## Computed volume per atom, minimum direct gap and density of selected crystals of three elements

We calculated the volume per atom, minimum direct gap and density of 12 crystals of three elements with PBE, using GPAW. The results are collected in the table.

```
crystal          structure  volume per atom (Å³)  minimum direct gap (eV)  density (g/cm³)
Na3NbO8              I-42m                  13.1                      2.8            3.074
MgZn3O4                 Cm                  12.3                      1.3            4.801
Rb4SnS4              P-43m                  35.3                      1.9            3.074
KSnF3     cubic perovskite                  20.8                      1.7            3.431
AlAgSe2              I-42d                  25.3                      1.1            4.809
Zn3Te2Se            Cmc2_1                  27.3                      1.0            5.380
Zr3Hf3N8              Imm2                  13.5                      0.9            8.070
GeSeS                   Cc                  27.4                      2.0            3.705
Ga3AlAs4              P3m1                  23.9                      0.4            4.658
Al2AsP              Pmn2_1                  22.2                      1.4            2.988
Na2HCl              P4/mbm                  18.9                      3.4            1.813
MgZn2O3               Imm2                  12.3                      1.4            4.578
```

If we separate the 3 crystals that contain oxygen from the rest, their mean volume per atom is 12.6 Å³, against 23.8 Å³ for the rest. The density does not follow the volume per atom in any clear way here. The relation used throughout is simple: density equals mean atomic mass over volume per atom. For mass in u and volume in Å³, the quotient times 1.6605 is the density in g/cm³.